For 7 crystals of space group Cmmm that contain boron, lattice parameter c, lattice parameter b and volume per atom were calculated with PET-MAD-S 1.6 using UPET 0.3.1. The results are listed below.

```
crystal   c (Å)   b (Å)  volume per atom (Å³)
AlRe2B2  3.0340  11.517                 10.51
ThVB4    3.6695   9.499                 10.75
ThTiB4   3.7167   9.639                 11.23
ThReB4   3.7167   9.494                 10.89
LaWB4    3.7373   9.722                 11.42
ThWB4    3.7668   9.537                 11.17
ThMoB4   3.7730   9.552                 11.20
```

Volume per atom and lattice parameter c tend to rise together: where volume per atom is larger, lattice parameter c is usually larger. ThTiB4 and ThWB4 do not fit this pattern. Volume per atom is larger for ThTiB4 (11.23 Å³ against 11.17 Å³), while its lattice parameter c is smaller (3.7167 Å against 3.7668 Å). Another exception: LaWB4 has a larger volume per atom than ThMoB4 (11.42 Å³ versus 11.20 Å³), while its lattice parameter c is smaller (3.7373 Å versus 3.7730 Å). ThMoB4 has the largest lattice parameter c, 3.7730 Å, and AlRe2B2 the smallest, 3.0340 Å.